The following 8 crystals that contain lead were calculated with PBE in ABINIT 10.8.3. The table gives their net spin moments per atom. Unlike the other columns, the mean atomic mass follows from the formula alone.

```
crystal             net moment per atom (μB)  mean atomic mass (u)
TiNbPb2O6 (P4/mmm)                      0.01                    65
ZrRuPb2O6 (P4mm)                        0.20                    70
RuPbO3 (R3m)                            0.39                    71
TaFePb2Se6 (Fm-3m)                      0.43                   113
TaFePb2S6 (Fm-3m)                       0.45                    84
TaFePb2O6 (Fm-3m)                       0.50                    75
FePb (P2_13)                            1.29                   132
CrPb (NiAs type)                        1.77                   130
```

Of the crystals in the table, CrPb has the largest net spin moment per atom, at 1.77 μB, and TiNbPb2O6 has the smallest net spin moment per atom, at 0.01 μB. There is a positive tendency: where the mean atomic mass is higher, the net spin moment per atom is usually larger. One exception is TaFePb2Se6 compared with TaFePb2O6. Its mean atomic mass of 113 u exceeds the 75 u of TaFePb2O6, while its net spin moment per atom of 0.43 μB is smaller than the 0.50 μB of TaFePb2O6.